Point defects in crystals that contain bromine, with calculated maximum atomic spin moment and gap between filled and empty levels

Each row of the table is one of 11 point defects in crystals that contain bromine, and the columns give its maximum atomic spin moment and gap between filled and empty levels. The numbers were calculated in VASP with r2SCAN. The structures used here are not relaxed with the same method. They were relaxed earlier with PBEsol.

<table>
<tr><th>crystal</th><th>crystal structure</th><th>defect</th><th>max. spin moment of an atom (μB)</th><th>gap between filled and empty levels (eV)</th></tr>
<tr><td>RbKIBr</td><td>P4/mmm</td><td>Br vacancy, cell of 31 atoms</td><td>0.01</td><td>0.3</td></tr>
<tr><td>Na5BrCl4</td><td>R-3m</td><td>Cl vacancy (site 1 of 2), cell of 29 atoms</td><td>0.02</td><td>0.4</td></tr>
<tr><td>CsKIBr</td><td>Pmm2</td><td>K vacancy, +1% biaxial strain in the (100) plane, cell of 31 atoms</td><td>0.08</td><td>0.0</td></tr>
<tr><td>Cs2Mg2I3Br3</td><td>P-6m2</td><td>Ag-doped, cell of 30 atoms</td><td>0.19</td><td>0.0</td></tr>
<tr><td>CsGeIBr2</td><td>Amm2</td><td>I vacancy, cell of 29 atoms</td><td>0.20</td><td>0.0</td></tr>
<tr><td>CdSbS2Br</td><td>C2/m</td><td>25% Si</td><td>0.27</td><td>0.9</td></tr>
<tr><td>Sr2BBrN2</td><td>R-3m</td><td>Sr vacancy, cell of 23 atoms</td><td>0.35</td><td>0.6</td></tr>
<tr><td>CsBr</td><td>CsCl type</td><td>Te-doped, cell of 32 atoms</td><td>0.44</td><td>0.0</td></tr>
<tr><td>Mg3Br4F2</td><td>I4/mmm</td><td>Se-doped, cell of 36 atoms</td><td>0.50</td><td>1.5</td></tr>
<tr><td>Ca2BrN</td><td>R-3m</td><td>Br interstitial, +2.25% biaxial strain in the (0001) plane, cell of 29 atoms</td><td>0.53</td><td>1.8</td></tr>
<tr><td>Mg2VBr6</td><td>P-31m</td><td>Cd-doped, cell of 27 atoms</td><td>2.64</td><td>2.0</td></tr>
</table>

Across the table, a larger maximum atomic spin moment tends to go with a larger gap between filled and empty levels. Te-doped CsBr and the Cl vacancy in Na5BrCl4 go against this tendency. Te-doped CsBr has the larger maximum atomic spin moment of the two (0.44 μB against 0.02 μB), yet its gap between filled and empty levels (0.0 eV) is smaller than that of the Cl vacancy in Na5BrCl4 (0.4 eV). Cd-doped Mg2VBr6 has the largest maximum atomic spin moment in the table, at 2.64 μB. The smallest maximum atomic spin moment belongs to the Br vacancy in RbKIBr, at 0.01 μB. Of the crystals in the table, 3 contain magnesium. Their maximum atomic spin moment averages 1.11 μB, while the other crystals average 0.24 μB.